**The electron–phonon coupling constant and Young's modulus of elemental crystals**

The table below lists the electron–phonon coupling constant and Young's modulus of 8 elemental crystals, calculated with PBEsol in the unnamed plane-wave code.

| crystal | electron–phonon coupling λ | Young's modulus (GPa) |
|---|---|---|
| Ru (hcp) | 0.442 | 545 |
| Re (hcp) | 0.676 | 491 |
| Mo (bcc) | 0.431 | 326 |
| Ag (P6_3/mmc) | 0.136 | 97 |
| Sc (hcp) | 0.504 | 86 |
| Au (P6_3/mmc) | 0.185 | 76 |
| Y (hcp) | 0.659 | 66 |
| Mg (hcp) | 0.242 | 51 |

Of the crystals in the table, Ru has the highest Young's modulus (545 GPa) and Mg the lowest (51 GPa). Within this table, the electron–phonon coupling constant and the Young's modulus show no clear relation to each other.